Calculated mean nearest-neighbour distance, shear modulus, longitudinal speed of sound and transverse speed of sound for crystals that contain oxygen

For 12 crystals that contain oxygen we calculated mean nearest-neighbour distance, shear modulus, longitudinal speed of sound and transverse speed of sound with SevenNet-l3i5+D3(BJ), using SevenNet 0.13.0, and collected the results in the table.

<table>
<tr><th>crystal</th><th>structure</th><th>mean nearest-neighbour distance (Å)</th><th>shear modulus (GPa)</th><th>longitudinal speed of sound (km/s)</th><th>transverse speed of sound (km/s)</th></tr>
<tr><td>Ag2C2SN2O</td><td>Pm</td><td>1.4857</td><td>5.92</td><td>2.48</td><td>1.2</td></tr>
<tr><td>Ge2SnO6</td><td>C2</td><td>1.7829</td><td>15.06</td><td>3.41</td><td>1.8</td></tr>
<tr><td>HfZn2PbO6</td><td>R3</td><td>2.0349</td><td>56.46</td><td>5.21</td><td>2.6</td></tr>
<tr><td>Li2SbOF5</td><td>P3_1</td><td>1.9346</td><td>34.23</td><td>4.89</td><td>2.9</td></tr>
<tr><td>Li4TaNb3O12</td><td>R3</td><td>1.9348</td><td>50.73</td><td>5.84</td><td>3.1</td></tr>
<tr><td>ScIn3O6</td><td>R3</td><td>2.1149</td><td>62.40</td><td>6.22</td><td>3.1</td></tr>
<tr><td>LiTaO3</td><td>R3c</td><td>1.9488</td><td>72.63</td><td>5.52</td><td>3.1</td></tr>
<tr><td>ScAlCu2O4</td><td>P-3m1</td><td>1.8892</td><td>50.46</td><td>6.80</td><td>3.2</td></tr>
<tr><td>LiNbAgSbO6</td><td>R3</td><td>2.0240</td><td>72.67</td><td>6.36</td><td>3.4</td></tr>
<tr><td>LaYScAlO6</td><td>R3</td><td>2.0265</td><td>65.69</td><td>6.69</td><td>3.5</td></tr>
<tr><td>Y2HfTiO7</td><td>Imma</td><td>2.0561</td><td>93.28</td><td>7.03</td><td>3.9</td></tr>
<tr><td>LaSc2AlO6</td><td>R3</td><td>2.0040</td><td>79.07</td><td>7.33</td><td>4.0</td></tr>
</table>

- Of all entries, ScIn3O6 has the largest mean nearest-neighbour distance (2.1149 Å) and Ag2C2SN2O the smallest mean nearest-neighbour distance (1.4857 Å).
- Crystals with a larger mean nearest-neighbour distance mostly have a higher shear modulus as well.
- ScIn3O6 and LaSc2AlO6 go against this. The mean nearest-neighbour distance is 2.1149 Å for ScIn3O6 and 2.0040 Å for LaSc2AlO6, while the shear modulus is 62.40 GPa for ScIn3O6 and 79.07 GPa for LaSc2AlO6, so ScIn3O6 has the lower shear modulus despite its larger mean nearest-neighbour distance.
- The same happens for HfZn2PbO6 and LiTaO3. Although HfZn2PbO6 has the larger mean nearest-neighbour distance of the two (2.0349 Å for HfZn2PbO6, 1.9488 Å for LiTaO3), its shear modulus is lower, with 56.46 GPa against 72.63 GPa for LiTaO3.
- Compare HfZn2PbO6 and Y2HfTiO7. Their mean nearest-neighbour distances are nearly equal (2.0349 Å against 2.0561 Å), yet the shear modulus of HfZn2PbO6 is 56.46 GPa and that of Y2HfTiO7 is 93.28 GPa.

Calculations of this kind do not show whether all of these crystals can be made, and some of them exist only on paper.